Table of density and Young's modulus for crystals that contain chlorine

Below are the density and Young's modulus of 12 crystals that contain chlorine. Each value was computed with optB88-vdW in SIESTA.

```
crystal                    density (g/cm³)  Young's modulus (GPa)
AgBiCl4 (C2/m)                       4.779                     22
CdCl2 (R-3m)                         4.048                     28
LiBiCl4 (C2/m)                       3.956                     29
KHgCl3 (cubic perovskite)            3.804                     31
InCuCl4 (C2/m)                       3.753                     21
CoCl2 (CdI2 type)                    3.525                     32
CoCl2 (R-3m)                         3.505                     33
Rb2ZnNiCl6 (P-3m1)                   3.404                     21
FeCl2 (R-3m)                         3.345                     38
RbZnCl3 (P6_3/mmc)                   3.345                     19
KPbCl3 (cubic perovskite)            3.211                     24
AlClO (Pmmn)                         2.866                     93
```

Here the Young's modulus and the density do not vary together in any recognizable way.